**Crystals of space group P-6m2: computed mean nearest-neighbour distance, maximum zone-centre phonon frequency without LO shift and minimum optical phonon frequency**

Calculations with LDA in SIESTA 5.4.2 were carried out for 17 crystals of space group P-6m2, and the resulting mean nearest-neighbour distance, maximum zone-centre phonon frequency without LO shift and minimum optical phonon frequency are collected in the table.

```
crystal    mean nearest-neighbour distance (Å)  max. phonon at Γ, no LO shift (cm⁻¹)  min. optical phonon at Γ (cm⁻¹)
TaV3C4                                   1.997                                   796                           157.13
SiC                                      1.816                                  1032                            69.91
Al2TeSe                                  2.542                                   458                            14.71
Zr3TaC4                                  2.188                                   691                           136.99
ZrWS4                                    2.468                                   418                            25.04
HfNb3                                    2.874                                   237                           -93.78
K2ZnCdAs2                                2.831                                   246                            13.22
CuAgN                                    1.955                                   578                           101.89
NbWSe4                                   2.562                                   313                            26.53
GaBSbN                                   2.011                                   911                          -229.45
ZnHgS2                                   2.437                                   304                          -170.04
NbMoS4                                   2.420                                   450                            36.69
ScGa3C3                                  2.000                                   626                            54.04
TaAsBr                                   2.646                                   229                            14.17
Na6BiSb                                  3.065                                   204                            39.52
WMoTe2Se2                                2.630                                   337                            30.26
PtMoTe4                                  2.719                                   270                            30.35
```

Mean nearest-neighbour distance and maximum zone-centre phonon frequency without LO shift run roughly against each other: the crystals with a larger mean nearest-neighbour distance mostly have a lower maximum zone-centre phonon frequency without LO shift. Exceptions exist, such as GaBSbN compared with CuAgN. The mean nearest-neighbour distance of GaBSbN (2.011 Å) is larger than that of CuAgN (1.955 Å), but its maximum zone-centre phonon frequency without LO shift (911 cm⁻¹) is higher than 578 cm⁻¹. A further exception is found for Al2TeSe and ZnHgS2: Al2TeSe has the larger mean nearest-neighbour distance of the two (2.542 Å against 2.437 Å), yet its maximum zone-centre phonon frequency without LO shift is higher (458 cm⁻¹ against 304 cm⁻¹). Of all entries, Na6BiSb has the largest mean nearest-neighbour distance, at 3.065 Å, while SiC has the smallest mean nearest-neighbour distance, at 1.816 Å. A negative entry among the phonon frequencies should be read as an imaginary frequency, which means that the structure is unstable in this form.